Ionisation energy and minimum direct gap for a set of films with (11-20) faces

For 8 films with (11-20) faces, the table gives ionisation energy and minimum direct gap. The values come from r2SCAN calculations run in VASP 6.6.1.

```
crystal          crystal structure    film  ionisation energy (eV)  minimum direct gap (eV)
CsSbF6(11-20)                  R-3   7.6 Å                    10.0                      6.4
MgScGaO4(11-20)                R3m   6.6 Å                     6.1                      3.8
ScAlN2(11-20)                 P3m1  10.0 Å                     4.4                      2.6
ZnCdSe2(11-20)                 R3m   6.2 Å                     5.9                      2.1
CdHgTeS(11-20)                 R3m   6.7 Å                     5.5                      1.5
MgBe2As2(11-20)              P-3m1  11.3 Å                     4.8                      1.3
LiBC(11-20)               P6_3/mmc   5.5 Å                     4.3                      1.1
GeSnTeSe(11-20)                R3m  10.5 Å                     4.8                      0.9
```

On the whole, minimum direct gap follows ionisation energy: where the ionisation energy is higher, the minimum direct gap tends to be larger. CdHgTeS(11-20) and ScAlN2(11-20) go against this: CdHgTeS(11-20) has the higher ionisation energy of the two (5.5 eV against 4.4 eV), yet its minimum direct gap is smaller, 1.5 eV against 2.6 eV. Ionisation energy ranges from 4.3 eV for LiBC(11-20) up to 10.0 eV for CsSbF6(11-20).